### Minimum direct gap, elastic constant C12 and Young's modulus of crystals of three elements

What follows are calculated minimum direct gap, elastic constant C12 and Young's modulus for 14 crystals of three elements. I did the calculations in the unnamed plane-wave code at the r2SCAN+rVV10 level.

```
crystal          structure  minimum direct gap (eV)  C12 (GPa)  Young's modulus (GPa)
SiSnS4               P-4m2                    1.945      −2.35                  45.37
Sn3I5Br               P3m1                    1.866      11.43                  18.65
TaCu3S4              P-43m                    2.502      16.59                  70.10
TaCu3Se4             P-43m                    2.175      18.89                  64.31
NaAgSe              P4/nmm                    0.523      20.87                  52.26
Ca4P2O              I4/mmm                    1.820      21.84                 119.93
ZrSeS                 P3m1                    1.024      26.67                  59.84
Cd2TeSe               P3m1                    0.643      40.26                  36.65
W3MoSe8              P-6m2                    1.322      43.35                  89.65
CrMoS4               P-6m2                    0.732      58.80                  94.03
Mg3ZnO4               R-3m                    4.160      95.72                 280.86
SrTiO3    cubic perovskite                    2.635     109.15                 309.03
YAlO3     cubic perovskite                    4.006     129.34                 383.94
MgSiO3                 R3c                    6.582     167.56                 391.38
```

I get the highest Young's modulus for MgSiO3 (391.38 GPa) and the lowest Young's modulus for Sn3I5Br (18.65 GPa). As far as I can see, Young's modulus and elastic constant C12 tend to rise together here. Compare TaCu3S4 with Cd2TeSe. The Young's modulus of TaCu3S4 is 70.10 GPa, that of Cd2TeSe 36.65 GPa, but the elastic constant C12 of TaCu3S4, 16.59 GPa, is lower than that of Cd2TeSe, 40.26 GPa. For the 5 crystals that contain oxygen I get a mean Young's modulus of 297.03 GPa, against 58.98 GPa for all the others.